For 11 crystals that contain titanium, I ran r2SCAN calculations in VASP and collected the formation energy, density, mean nearest-neighbour distance and density of states near the Fermi level in the table below.

<table>
<tr><th>crystal</th><th>structure</th><th>formation energy (eV/atom)</th><th>density (g/cm³)</th><th>mean nearest-neighbour distance (Å)</th><th>DOS within 0.2 eV of the Fermi level (states/eV per atom)</th></tr>
<tr><td>Ti4TaC2N3</td><td>R3m</td><td>-1.50</td><td>7.3</td><td>2.14</td><td>0.4</td></tr>
<tr><td>ZrTi2TaSi4</td><td>Pmmm</td><td>-0.44</td><td>6.4</td><td>2.62</td><td>0.5</td></tr>
<tr><td>HfTiC2</td><td>P4/mmm</td><td>-1.04</td><td>9.1</td><td>2.25</td><td>0.1</td></tr>
<tr><td>Ti2TaPd3Ge3</td><td>Amm2</td><td>-0.60</td><td>9.6</td><td>2.55</td><td>0.4</td></tr>
<tr><td>Ti2SiGe3</td><td>C2</td><td>-0.41</td><td>6.2</td><td>2.60</td><td>0.3</td></tr>
<tr><td>TiWSi2</td><td>Pmn2_1</td><td>-0.38</td><td>8.3</td><td>2.51</td><td>0.4</td></tr>
<tr><td>HfTi4C2N3</td><td>R3m</td><td>-1.62</td><td>7.1</td><td>2.15</td><td>0.3</td></tr>
<tr><td>Zr4TiN5</td><td>Immm</td><td>-1.95</td><td>6.9</td><td>2.24</td><td>0.4</td></tr>
<tr><td>TiAl5CoW</td><td>P4/mmm</td><td>-0.19</td><td>6.1</td><td>2.64</td><td>0.6</td></tr>
<tr><td>Ti3MoSi4</td><td>Pmm2</td><td>-0.40</td><td>5.0</td><td>2.61</td><td>0.4</td></tr>
<tr><td>TiNbRuN3</td><td>P3m1</td><td>-0.89</td><td>7.7</td><td>2.09</td><td>0.3</td></tr>
</table>

There is a tendency for the mean nearest-neighbour distance to be larger where the formation energy is higher. An exception to this is TiWSi2 compared with ZrTi2TaSi4. Its formation energy is higher (-0.38 eV/atom against -0.44 eV/atom), and still its mean nearest-neighbour distance (2.51 Å) is smaller than that of ZrTi2TaSi4 (2.62 Å). TiAl5CoW has the largest mean nearest-neighbour distance in the table at 2.64 Å, and TiNbRuN3 the smallest mean nearest-neighbour distance at 2.09 Å.